### Computed values of density of states near the Fermi level and substitution energy for point defects in crystals that contain arsenic

For 11 point defects in crystals that contain arsenic, the density of states near the Fermi level and substitution energy were calculated with r2SCAN, using VASP, and are given below.

| crystal | crystal structure | defect | DOS within 0.4 eV of the Fermi level (states/eV per atom) | substitution energy (eV) |
|---|---|---|---|---|
| YAs | rock salt | P-doped, cell of 32 atoms | 0.075 | -0.052 |
| In2SbAs | R3m | Se-doped, cell of 28 atoms | 0.141 | -0.415 |
| AlIn2Sb2As | P3m1 | Cd-doped, cell of 24 atoms | 0.146 | 0.238 |
| NaLiSn4As4 | P2/m | Sb-doped, cell of 30 atoms | 0.217 | -0.055 |
| NbSiAs | P4/nmm | Bi-doped, cell of 24 atoms | 0.231 | 1.801 |
| Hf2SiAs3 | P-4m2 | Pb-doped, cell of 24 atoms | 0.287 | 2.277 |
| AlAs | rock salt | Si-doped, cell of 32 atoms | 0.324 | 1.065 |
| ZrPd7As2 | I4/mmm | Au-doped, cell of 30 atoms | 0.438 | 0.676 |
| InAs | rock salt | Ge-doped, cell of 32 atoms | 0.514 | 0.823 |
| Ti2GaAs3 | P-6m2 | P-doped, cell of 24 atoms | 0.580 | -0.114 |
| BaRh2As2 | I4/mmm | Si-doped, cell of 25 atoms | 0.624 | -0.044 |

The substitution energies did not follow the densities of states near the Fermi level in any clear way. No crystal in the table had a density of states near the Fermi level above that of Si-doped BaRh2As2, which was 0.624 states/eV per atom, or below that of P-doped YAs, which was 0.075 states/eV per atom.

Energies of the defects, all neutral, were given for atoms exchanged with the pure elements.